For 10 crystals that contain potassium, the longitudinal speed of sound, shear modulus, elastic constant C13 and Poisson's ratio were calculated with PET-MAD-S 1.6. The calculations were run in UPET 0.3.1, and the results are collected in the table.

```
crystal     structure  longitudinal speed of sound (km/s)  shear modulus (GPa)  C13 (GPa)  Poisson's ratio
K2Mg2SbP         P4mm                                 4.5                   20         15           0.2076
K2TaSbO6       P4/mmm                                 7.4                  128         64           0.2086
K2Ge2SbP         P3m1                                 4.0                   19         19           0.2583
K2PtF4         P4/mmm                                 3.0                   13         16           0.2868
K2PbBr6        P4/mnc                                 2.3                    6          9           0.2995
KCaI3          P4/mbm                                 2.8                    8          9           0.3031
K4CdSb2          R-3m                                 2.7                    5          5           0.3196
KClF4          I4/mcm                                 3.7                    9         20           0.3301
Rb2KAu3Sb2       R-3m                                 2.1                    6         15           0.3686
K6NbPSe8           R3                                 2.7                    5         11           0.3689
```

Of all crystals in the table, K4CdSb2 has the lowest elastic constant C13 (5 GPa) and K2TaSbO6 the highest (64 GPa). In general, the shear modulus is higher where the elastic constant C13 is higher. This does not hold for every pair. KClF4 has a higher elastic constant C13 than K2Mg2SbP (20 GPa against 15 GPa), but a lower shear modulus (9 GPa against 20 GPa).